Here we collect calculated values of the mean nearest-neighbour distance and surface energy for 17 films with (001) faces. Every value comes from PET-OMat-S calculations run in UPET.

```
crystal	crystal structure	film	mean nearest-neighbour distance (Å)	surface energy (J/m²)
WMo(001)	Imma	9.0 Å	2.66	2.99
Ru(001)	fcc	15.2 Å	2.60	2.93
Ta(001)	bcc	11.5 Å	2.81	2.51
Co2Ir(001)	C2/c	6.3 Å	2.53	2.11
NiSi(001)	Pmmn	9.4 Å	2.36	1.90
GeO2(001)	I4_1/amd	6.8 Å	1.91	1.68
TiSi2(001)	Cmcm	10.6 Å	2.48	1.64
HfSi2(001)	Cmcm	3.6 Å	2.53	1.54
ZrSi2(001)	Cmcm	3.7 Å	2.52	1.53
HfO2(001)	rutile	6.4 Å	1.95	1.52
Pd(001)	fcc	9.7 Å	2.78	1.48
Rh2WO6(001)	P4_2/mnm	9.0 Å	1.94	1.42
Co2SbAsS2(001)	P2_1	11.5 Å	2.28	0.77
YP(001)	rock salt	22.4 Å	2.81	0.72
ScInO3(001)	C2/m	13.1 Å	2.10	0.72
Hg2As3I(001)	C2/c	4.2 Å	2.60	0.16
PbTe(001)	rock salt	19.7 Å	3.11	0.11
```

For the mean nearest-neighbour distance, the extremes are PbTe(001) (3.11 Å) and GeO2(001) (1.91 Å), the former being the largest and the latter the smallest. In this table there is no clear relation between the mean nearest-neighbour distance and the surface energy.